**Net spin moments per atom of crystals that contain lithium: calculated values**

In the table, calculated values of the net spin moments per atom are given for 9 crystals that contain lithium. The calculations were performed with VASP 6.6.1 at the r2SCAN level. The geometries used were obtained from a preceding relaxation with PBE+U. The mean atomic mass is not a result of the calculations but follows directly from the chemical formula.

| crystal | structure | net moment per atom (μB) | mean atomic mass (u) |
|---|---|---|---|
| Li3MnNi4O8 | C2/m | 0.00 | 27.4 |
| LiMnSnO4 | Imma | 0.00 | 34.9 |
| Li4V3SbO8 | C2/m | 0.12 | 26.9 |
| Li3V3ZnO8 | C2/m | 0.13 | 24.5 |
| CsLiVO3 | Cmcm | 0.17 | 39.8 |
| LiVZnF6 | P4_2nm | 0.22 | 26.4 |
| LiFeCuF6 | P4_2nm | 0.44 | 26.7 |
| NaLiFeF4 | Imma | 0.57 | 23.1 |
| LiLaMn2O6 | Pmc2_1 | 0.60 | 35.2 |

From the values obtained, no clear connection between the mean atomic mass and the net spin moment per atom is found. Averaged over the 6 crystals that contain oxygen, the net spin moment per atom is 0.17 μB. For the remaining crystals, the average is 0.41 μB. For Li4V3SbO8 and LiFeCuF6, the mean atomic mass is nearly identical (26.9 u and 26.7 u), but the net spin moment per atom differs markedly (0.12 μB and 0.44 μB).